# Table of mean nearest-neighbour distance and density, crystals that contain indium

For 14 crystals that contain indium I calculated mean nearest-neighbour distance and density with rev-vdW-DF2. The runs were done in CP2K, and the results are in the table. Note on the mass column: it is determined by the formula and involves no calculation.

```json
[
  {"crystal": "Sc3InO6 (Pm)", "mean nearest-neighbour distance (Å)": 2.0622, "mean atomic mass (u)": 34.57, "density (g/cm³)": 4.526},
  {"crystal": "GaIn2N3 (I4/mmm)", "mean nearest-neighbour distance (Å)": 2.2005, "mean atomic mass (u)": 56.90, "density (g/cm³)": 7.784},
  {"crystal": "GaIn2BAs4 (I-4)", "mean nearest-neighbour distance (Å)": 2.3138, "mean atomic mass (u)": 76.23, "density (g/cm³)": 5.416},
  {"crystal": "YIn3N4 (Pm-3m)", "mean nearest-neighbour distance (Å)": 2.3878, "mean atomic mass (u)": 61.17, "density (g/cm³)": 7.462},
  {"crystal": "YInN2 (P4/mmm)", "mean nearest-neighbour distance (Å)": 2.4114, "mean atomic mass (u)": 57.94, "density (g/cm³)": 6.851},
  {"crystal": "Ga2In3As3P2 (R3m)", "mean nearest-neighbour distance (Å)": 2.5150, "mean atomic mass (u)": 77.06, "density (g/cm³)": 4.915},
  {"crystal": "AlIn4As5 (R3m)", "mean nearest-neighbour distance (Å)": 2.6140, "mean atomic mass (u)": 86.09, "density (g/cm³)": 5.044},
  {"crystal": "Al3InAs4 (P2/m)", "mean nearest-neighbour distance (Å)": 2.6556, "mean atomic mass (u)": 61.93, "density (g/cm³)": 5.078},
  {"crystal": "In6Se5S (Cm)", "mean nearest-neighbour distance (Å)": 2.6565, "mean atomic mass (u)": 92.99, "density (g/cm³)": 5.171},
  {"crystal": "GaInTeSe (R3m)", "mean nearest-neighbour distance (Å)": 2.6725, "mean atomic mass (u)": 97.78, "density (g/cm³)": 5.242},
  {"crystal": "AlIn2Sb3 (I-4m2)", "mean nearest-neighbour distance (Å)": 2.7927, "mean atomic mass (u)": 103.65, "density (g/cm³)": 5.015},
  {"crystal": "InPt2Bi (Pmn2_1)", "mean nearest-neighbour distance (Å)": 2.8016, "mean atomic mass (u)": 178.49, "density (g/cm³)": 14.078},
  {"crystal": "ScInPBr (P4mm)", "mean nearest-neighbour distance (Å)": 2.8084, "mean atomic mass (u)": 67.66, "density (g/cm³)": 4.032},
  {"crystal": "InIr3 (Cu3Au type)", "mean nearest-neighbour distance (Å)": 2.8097, "mean atomic mass (u)": 172.87, "density (g/cm³)": 18.301}
]
```

The largest mean nearest-neighbour distance in the table belongs to InIr3 (2.8097 Å), the smallest to Sc3InO6 (2.0622 Å). Crystals with a larger mean nearest-neighbour distance tend to have a higher mean atomic mass as well, though not without exceptions. ScInPBr goes against this: its mean nearest-neighbour distance is larger than that of In6Se5S (2.8084 Å against 2.6565 Å), yet its mean atomic mass is lower (67.66 u against 92.99 u). With mean nearest-neighbour distance at 2.8084 Å and 2.8097 Å, ScInPBr and InIr3 are almost equal there, yet their mean atomic mass differs: 67.66 u against 172.87 u. Not all of these crystals are necessarily makeable. The calculations don't address that, and some exist only on paper.